### Volume per atom, product of resistivity and mean free path and density across crystals that contain nitrogen

The table lists the volume per atom, product of resistivity and mean free path and density of 10 crystals that contain nitrogen, all calculated with PBE in VASP 6.6.1.

| crystal | volume per atom (Å³) | resistivity × mean free path (×10⁻¹⁶ Ω m²) | density (g/cm³) |
|---|---|---|---|
| Ta2MoN3 (P-6) | 11.37 | 12.703 | 12.16 |
| TaVN (P3m1) | 12.18 | 10.192 | 11.17 |
| ZrNbCN (P3m1) | 11.71 | 22.960 | 7.45 |
| Zr2N (rutile) | 16.21 | 14.450 | 6.71 |
| ZrTi2N3 (P-3m1) | 10.45 | 7.673 | 6.06 |
| ZrTi2N3 (Immm) | 10.52 | 7.353 | 6.02 |
| NbCrN2 (P3m1) | 11.97 | 12.526 | 6.00 |
| V2N (rutile) | 10.74 | 8.159 | 5.97 |
| Ba2N (R-3m) | 35.42 | 34.378 | 4.51 |
| Mg3CdN (Pm-3m) | 16.67 | 17.739 | 3.97 |

At the top of the product of resistivity and mean free path range stands Ba2N with 34.378 ×10⁻¹⁶ Ω m². At the bottom stands ZrTi2N3 (Immm) with 7.353 ×10⁻¹⁶ Ω m². The table shows a tendency for the volume per atom to rise along with the product of resistivity and mean free path. Ta2MoN3 and TaVN go against this tendency. Ta2MoN3 has the larger product of resistivity and mean free path (12.703 ×10⁻¹⁶ Ω m² against 10.192 ×10⁻¹⁶ Ω m²), yet its volume per atom, 11.37 Å³, is smaller than that of TaVN, 12.18 Å³.